## Effective electron mass, effective hole mass, mean nearest-neighbour distance and band gap of selected single layers that contain oxygen

The table below lists effective electron mass, effective hole mass, mean nearest-neighbour distance and band gap for 6 single layers that contain oxygen, calculated with r2SCAN in VASP 6.6.1.

```json
[
  {"crystal": "CdSn3O4", "electron mass (mₑ)": 2.5, "hole mass (mₑ)": 4.0, "mean nearest-neighbour distance (Å)": 2.164, "band gap (eV)": 1.72},
  {"crystal": "PtO2", "electron mass (mₑ)": 1.4, "hole mass (mₑ)": 2.8, "mean nearest-neighbour distance (Å)": 2.036, "band gap (eV)": 2.01},
  {"crystal": "SrO", "electron mass (mₑ)": 0.9, "hole mass (mₑ)": 0.6, "mean nearest-neighbour distance (Å)": 2.471, "band gap (eV)": 2.45},
  {"crystal": "SnO2", "electron mass (mₑ)": 0.3, "hole mass (mₑ)": 3.4, "mean nearest-neighbour distance (Å)": 2.096, "band gap (eV)": 3.38},
  {"crystal": "ZnMoTeO6", "electron mass (mₑ)": 1.0, "hole mass (mₑ)": 3.7, "mean nearest-neighbour distance (Å)": 1.851, "band gap (eV)": 3.38},
  {"crystal": "ZnSn3O4", "electron mass (mₑ)": 0.8, "hole mass (mₑ)": 5.0, "mean nearest-neighbour distance (Å)": 2.086, "band gap (eV)": 2.94}
]
```

Band gap and effective electron mass run against each other here: a larger band gap mostly comes with a smaller effective electron mass. ZnMoTeO6 and ZnSn3O4 do not fit the tendency. The band gap of ZnMoTeO6 is larger (3.38 eV against 2.94 eV), while its effective electron mass is larger (1.0 mₑ against 0.8 mₑ).